**A table of distance to the site's neighbours, change in volume per atom and density of states near the Fermi level for point defects in crystals that contain aluminium**

The table we put together listed the distance to the site's neighbours, change in volume per atom and density of states near the Fermi level of 20 point defects in crystals that contain aluminium, all calculated with PBE in VASP.

```
crystal,crystal structure,defect,mean distance to neighbours (Å),change in volume (%),DOS within 0.4 eV of the Fermi level (states/eV per atom)
NbAl2Ni,I-4m2,"Zn-doped, cell of 36 atoms",2.7448,-0.163,0.806
Ti2AlN,P6_3/mmc,"Pb-doped, cell of 32 atoms",2.9541,1.609,0.464
MgAl,R-3m,"Sn-doped, cell of 32 atoms",3.1127,1.568,0.439
Ti4Al2CN,P-3m1,"Ga-doped, cell of 32 atoms",2.9426,-0.140,0.436
AlCo,CsCl type,6.25% Zn,2.4874,0.049,0.429
Al2CoRh,P4/mmm,"Mn-doped, cell of 32 atoms",2.4802,-0.795,0.394
ZnAl3,Cu3Au type,"Cd-doped, cell of 32 atoms",2.9142,1.384,0.389
Al4CuRu,P4/mmm,12.5% Pt,2.6289,0.348,0.369
Al2Cu,I4/mcm,"Cd-doped, cell of 24 atoms",3.0080,1.782,0.361
Al3Ni,R-3m,3.7% Cd,2.6564,1.308,0.353
AlW2Si3,P4mm,"Sn-doped, cell of 24 atoms",2.7728,2.716,0.343
Ti3AlC2,P6_3/mmc,16.7% Nb,2.1462,0.876,0.341
Al5Cu3,Pmm2,10% Ga,2.7478,0.220,0.332
AlCu,R-3m,"Sn-doped, cell of 32 atoms",2.8094,2.292,0.329
ZrAl3,I4/mmm,10% Hf,2.9088,-0.163,0.280
ScAlAs2,R-3m,7.14% S,2.7357,-0.387,0.252
AlCuPt2,P4/mmm,25% Sn,2.7933,3.422,0.240
TaNbAl6,P4/mmm,8.33% Zn,2.8214,0.017,0.225
AlInSbP,R3m,"Te-doped, cell of 28 atoms",2.8332,0.704,0.151
Al3PN2,P3m1,"Fe-doped, cell of 36 atoms",2.1146,-0.184,0.129
```

The highest density of states near the Fermi level in the table belonged to Zn-doped NbAl2Ni (0.806 states/eV per atom), and the lowest density of states near the Fermi level belonged to Fe-doped Al3PN2 (0.129 states/eV per atom). Put side by side, density of states near the Fermi level and distance to the site's neighbours showed no clear relation for these crystals. For Sn-doped AlW2Si3 and Ti3AlC2 with 16.7% Nb the density of states near the Fermi level was practically the same (0.343 states/eV per atom and 0.341 states/eV per atom), while the distance to the site's neighbours was not, with 2.7728 Å for Sn-doped AlW2Si3 and 2.1462 Å for Ti3AlC2 with 16.7% Nb.